Crystals of space group Cmmm: mean nearest-neighbour distance and density

The table below gives the mean nearest-neighbour distance and density of 13 crystals of space group Cmmm, which I calculated with PET-OMat-S in UPET. The mean atomic mass needs no calculation. I derived it from the formula of each crystal.

```
crystal    mean nearest-neighbour distance (Å)  mean atomic mass (u)  density (g/cm³)
Al3Pt5                                  2.6226                   132            14.78
BaSb2                                   3.2423                   127             5.76
TlFe2                                   2.6324                   105            11.12
Mn2Hg2N                                 2.3501                   105             9.52
TaAl2                                   2.7409                    78             8.01
Fe3Pd                                   2.4831                    68             8.85
MgCd3S4                                 2.6990                    61             5.04
V3Mn                                    2.4628                    52             6.81
LaEuAl8                                 2.7558                    51             3.95
ZrVSi2                                  2.5517                    50             5.27
MnNiCl4                                 2.4316                    43             3.35
Al14NiPt                                2.7321                    39             4.23
La2YAl3O9                               2.0365                    39             6.07
```

As a rule, a higher density goes with a higher mean atomic mass in this table, with some exceptions. Fe3Pd goes against this. Its density is higher than that of BaSb2 (8.85 g/cm³ against 5.76 g/cm³), yet its mean atomic mass is lower (68 u against 127 u). Density depends only on the mean atomic mass and the volume per atom. BaSb2 has the heavier atoms, but each takes up 36.6 Å³ against 12.8 Å³ in Fe3Pd, and that is enough to make BaSb2 the less dense crystal. There is a further exception in my results. For La2YAl3O9 I obtain a density of 6.07 g/cm³ and a mean atomic mass of 39 u, whereas for LaEuAl8 the values are 3.95 g/cm³ and 51 u. So La2YAl3O9 has the higher density, yet its mean atomic mass is lower than that of LaEuAl8. Although LaEuAl8 has heavier atoms than La2YAl3O9, its density is lower. This follows from the volume per atom, which is 21.3 Å³ for LaEuAl8 and 10.8 Å³ for La2YAl3O9. The larger volume outweighs the larger mass. I find the largest value of density for Al3Pt5, 14.78 g/cm³, and the smallest for MnNiCl4, 3.35 g/cm³.